The density, mean nearest-neighbour distance and effective hole mass of 7 crystals of space group Cm are listed below. They were computed with the unnamed code, using r2SCAN+D3(BJ)-ATM.

```
crystal         density (g/cm³)  mean nearest-neighbour distance (Å)  hole mass (mₑ)
Al7AsP6                     2.6                               2.3684            0.36
Cs4GeSnICl11                3.6                               2.6828            1.29
Ga7AsP6                     4.4                               2.3563            0.22
Zn3Al3SbAs2Se3              4.6                               2.4453            0.27
YSc2AlN4                    4.7                               2.1368            0.50
In7AsP6                     4.9                               2.5531            0.15
In3BiTe5Se                  6.8                               2.8825            0.39
```

At the top of the range in effective hole mass stands Cs4GeSnICl11, with 1.29 mₑ. At the bottom stands In7AsP6, with 0.15 mₑ. For these crystals, the effective hole mass and the density appear unrelated. These results say nothing about whether each crystal can be made. Some have so far only been described on paper.